**Results for crystals with the rock-salt structure: Young's modulus and lattice parameter a**

For 15 crystals with the rock-salt structure, I calculated the Young's modulus and lattice parameter a with PET-OMAD-S in UPET 0.3.1, and the results are in the table below.

| crystal | Young's modulus (GPa) | a (Å) |
|---|---|---|
| BiSb | 62.1 | 6.2989 |
| PtSe | 81.8 | 5.2115 |
| InP | 98.1 | 5.4615 |
| AlN | 514.4 | 4.0471 |
| TiC | 396.6 | 4.2932 |
| AlAs | 81.9 | 5.2424 |
| CsH | 16.1 | 6.2532 |
| RbI | 12.9 | 7.2947 |
| GeC | 336.3 | 4.3390 |
| AlP | 124.3 | 5.0271 |
| AlSb | 52.2 | 5.6900 |
| SnC | 265.8 | 4.7421 |
| NiS | 119.9 | 4.6482 |
| GaP | 82.3 | 5.0889 |
| CuSe | 65.4 | 5.0427 |

Crystals with a higher Young's modulus mostly have a smaller lattice parameter a, though not in every case. InP and CuSe go the other way. The Young's modulus is 98.1 GPa for InP and 65.4 GPa for CuSe, so higher for InP, but the lattice parameter a of InP is larger, 5.4615 Å against 5.0427 Å. On average, the Young's modulus is 332.9 GPa for the 3 crystals that contain carbon and 109.3 GPa for the others.